### Computed band gaps for crystals that contain silicon

For this sheet I ran RPBE calculations in SIESTA on 15 crystals that contain silicon. The table gives the resulting band gaps. The structures used here had already been relaxed with LDA. The column of mean atomic mass needs no calculation, since the formula determines it.

\begin{tabular}{lrrr}
\hline
crystal & structure & mean atomic mass (u) & band gap (eV) \\
\hline
Si2CO6 & C222 & 18 & 6.290 \\
Si2N2O & Cmc2\_1 & 20 & 5.511 \\
MgSiO3 & C2/m & 20 & 4.843 \\
Si3GeN4O2 & P1 & 24 & 4.652 \\
SiGeN2O & P2\_1 & 29 & 4.235 \\
Si5GeN8 & I-4 & 23 & 3.797 \\
Si2SnO6 & C222 & 30 & 3.703 \\
HfSi5N8 & I-4 & 31 & 3.526 \\
Si7PbC8 & P3m1 & 31 & 0.000 \\
ZrHfNi2Si4 & Pm & 62 & 0.000 \\
TiTaSi4 & P2\_1/m & 57 & 0.000 \\
Ti3Pd3Si2Ge & P-62m & 66 & 0.000 \\
Ti3Ir3Si2Ge & P-62m & 94 & 0.000 \\
NiPdSiGe & Pmc2\_1 & 66 & 0.000 \\
Ti3Co3Si2Ge & P-62m & 50 & 0.000 \\
\hline
\end{tabular}

The band gap and the mean atomic mass tend to move in opposite directions: where the band gap is larger, the mean atomic mass is mostly lower. One counterexample is Si3GeN4O2 compared with Si5GeN8. Its band gap is larger (4.652 eV versus 3.797 eV), while its mean atomic mass is higher (24 u versus 23 u).